Effective electron mass, effective hole mass and volume per atom of crystals that contain phosphorus

The effective electron mass, effective hole mass and volume per atom below are computed values. We got them with PBE in the unnamed code, for 16 crystals that contain phosphorus. The mean atomic mass is here for reference. It's fixed by the formula, not computed.

| crystal | electron mass (mₑ) | hole mass (mₑ) | mean atomic mass (u) | volume per atom (Å³) |
|---|---|---|---|---|
| Zr2As3PS12 (Pm) | 0.84 | 0.899 | 46 | 28.17 |
| AsPO4 (Cmcm) | 0.58 | 0.576 | 28 | 12.64 |
| Al4AsP3 (I2_12_12_1) | 0.33 | 0.320 | 34 | 21.50 |
| Al3As2P (P3m1) | 0.33 | 0.267 | 44 | 22.59 |
| Al4SbAs2P (R3m) | 0.34 | 0.261 | 51 | 24.36 |
| Al7As6P (R3m) | 0.33 | 0.256 | 48 | 23.10 |
| Al2GaIn2P5 (Pm) | 0.14 | 0.242 | 51 | 22.94 |
| AlGa3As2P2 (Cm) | 0.10 | 0.190 | 56 | 22.21 |
| Ga4P3N (P-4m2) | 0.08 | 0.171 | 48 | 18.28 |
| AlGa2As2P (Pm) | 0.07 | 0.158 | 58 | 22.66 |
| Al4In4SbAs3P4 (R3m) | 0.07 | 0.158 | 65 | 25.71 |
| AlGa3SbAsP2 (Cm) | 0.20 | 0.154 | 62 | 23.62 |
| GaInP2 (Amm2) | 0.07 | 0.152 | 62 | 23.53 |
| GaIn5P6 (Cm) | 0.05 | 0.115 | 69 | 25.44 |
| ZnGeAsP (P-4) | 0.04 | 0.104 | 61 | 21.92 |
| Ga5As4P (R3m) | 0.03 | 0.066 | 68 | 23.11 |

The effective electron mass runs from 0.03 mₑ for Ga5As4P up to 0.84 mₑ for Zr2As3PS12. Now compare the effective electron mass with the effective hole mass. A larger effective electron mass mostly comes with a larger effective hole mass. The trend isn't perfect. Compare AlGa3SbAsP2 with Ga4P3N. Effective electron mass: 0.20 mₑ and 0.08 mₑ. Effective hole mass: 0.154 mₑ and 0.171 mₑ. So AlGa3SbAsP2 has the larger effective electron mass, but its effective hole mass is smaller.